Density and Young's modulus for a set of crystals that contain copper

The following table summarises the density and Young's modulus of 8 crystals that contain copper, each calculated with PET-OMat-S as implemented in UPET.

```
crystal      structure  density (g/cm³)  Young's modulus (GPa)
InCuTeS             Cc             5.39                   56.2
ZnCuAgSiTe4        I-4             5.55                   51.5
Ti2CoCu           P4mm             6.57                  155.6
Nb2Cu           P4/mmm             7.55                   83.5
GaCoCuAs        Pmn2_1             7.83                  115.5
AlCu6Bi           Pmm2             8.91                   77.4
CoNi2Cu2           R3m             9.04                  201.1
NiCuRu2           Pmmm            10.64                  214.7
```

Looking down the table, one sees that the Young's modulus mostly follows the density: crystals with a higher density usually have a higher Young's modulus. A comparison of AlCu6Bi with Ti2CoCu runs against this tendency: AlCu6Bi has a higher density (8.91 g/cm³ against 6.57 g/cm³), and yet its Young's modulus, 77.4 GPa, is lower than the 155.6 GPa of Ti2CoCu.